Calculations with PBE+U in VASP were carried out for 11 crystals with the spinel structure. The table lists the resulting maximum atomic spin moment and lattice parameter a.

```
crystal  max. spin moment of an atom (μB)  a (Å)
Al2CuO4                               0.6  8.149
In2CoO4                               2.7  9.052
Al2CoO4                               2.7  8.179
MnSn2O4                               4.6  9.422
CrPd2O4                               3.5  8.803
FeNi2O4                               4.2  8.361
MnNi2O4                               4.0  8.391
Ga2CoO4                               2.7  8.462
CaGd2O4                               6.8  9.806
EuY2O4                                6.7  9.809
Cr2AgO4                               2.9  8.728
```

In most cases, the crystals with the larger maximum atomic spin moment also showed the larger lattice parameter a. The trend did not hold for FeNi2O4 compared with In2CoO4. Although FeNi2O4 had the larger maximum atomic spin moment (4.2 μB versus 2.7 μB), its lattice parameter a (8.361 Å) was smaller than that of In2CoO4 (9.052 Å).